**Table of density of states near the Fermi level and formation energy for crystals that contain mercury**

Calculations with PBE in GPAW yield the density of states near the Fermi level and formation energy of 10 crystals that contain mercury, which the table collects. The column of mean atomic mass follows from the chemical formula and was not calculated.

```
crystal         structure  mean atomic mass (u)  DOS within 0.2 eV of the Fermi level (states/eV per atom)  formation energy (eV/atom)
K2HgSnCl6          P4/mmm                 61.02                                                       0.07                      −1.286
NaHg                 Cmcm                111.79                                                       0.39                      −0.256
LaHg            CsCl type                169.75                                                       1.47                      −0.501
Li2Hg2Sn2Sb3As       Fmm2                109.27                                                       0.21                      −0.122
Hg2PBr                R3m                128.01                                                       0.12                      −0.163
Ag2Hg               P-6m2                138.78                                                       0.31                       0.069
HgPt5P             P4/mmm                172.42                                                       0.45                      −0.213
BeHg2                Amm2                136.73                                                       0.30                       0.303
Hg3Bi2              P-3m1                203.95                                                       0.34                       0.027
Hg4As2S            P4/mmm                140.61                                                       0.46                       0.164
```

The density of states near the Fermi level and the mean atomic mass mostly rise together: crystals with a higher density of states near the Fermi level usually show a higher mean atomic mass. The tendency does not hold for Hg4As2S and Hg3Bi2. Although Hg4As2S has a higher density of states near the Fermi level (0.46 states/eV per atom, compared with 0.34 states/eV per atom), its mean atomic mass is lower: 140.61 u against 203.95 u. The comparison of NaHg with Ag2Hg gives one more exception. The density of states near the Fermi level is higher for NaHg (0.39 states/eV per atom) than for Ag2Hg (0.31 states/eV per atom), whereas NaHg's mean atomic mass of 111.79 u is lower than the 138.78 u found for Ag2Hg.